This table gives the change in volume per atom, substitution energy and distance to the site's neighbours of 16 silicon-doped crystals that contain oxygen. The figures were calculated, using PBEsol within Quantum ESPRESSO 7.5.

```
crystal    crystal structure                                                             defect  change in volume (%)  substitution energy (eV)  mean distance to neighbours (Å)
GaPbBO4                 Pnma                                         Si-doped, cell of 28 atoms                  -5.2                    -0.942                           1.8172
ScInCu2O4               P2/m                                         Si-doped, cell of 32 atoms                  -3.9                    -1.394                           1.8231
HfO2                  P2_1/c                                         Si-doped, cell of 24 atoms                  -2.7                     4.211                           2.0271
SrLaGaO4                I4mm                                         Si-doped, cell of 35 atoms                  -2.0                    -0.905                           1.8245
ZrHf3O8                 Pmm2                                         Si-doped, cell of 24 atoms                  -1.0                     2.980                           1.6880
AlGaCu2O4              P-3m1                                         Si-doped, cell of 32 atoms                  -0.9                    -0.472                           1.8218
CsAlO2              I4_1/amd  Si-doped, −1% biaxial strain in the (001) plane, cell of 32 atoms                  -0.5                     2.767                           1.6449
InGaZnO4                 R3m                                         Si-doped, cell of 28 atoms                  -0.4                    -1.106                           1.7640
GeO2                P4_12_12                                         Si-doped, cell of 24 atoms                  -0.3                    -3.536                           1.6302
AlCuO2                  R-3m                                         Si-doped, cell of 28 atoms                  -0.1                     2.661                           1.8090
BaZrP2O8               P-3m1                                         Si-doped, cell of 36 atoms                   0.5                     1.535                           1.6268
NbPO5                 P4/nmm                                         Si-doped, cell of 28 atoms                   0.7                     0.976                           1.6210
TiP2O7                  Pa-3                                         Si-doped, cell of 40 atoms                   0.9                     0.820                           1.6148
Li2AlGaO4               C2/m                                         Si-doped, cell of 32 atoms                   1.0                     0.777                           1.8233
AlGaCO                  P3m1                                         Si-doped, cell of 36 atoms                   1.8                     1.671                           2.3362
RbMgBO3             P6_3/mmc                                         Si-doped, cell of 36 atoms                   3.5                     1.579                           1.6454
```

The substitution energy and the change in volume per atom show no obvious connection across these crystals.

For the defects, which are neutral, the energies are quoted relative to exchanging atoms with the pure elements.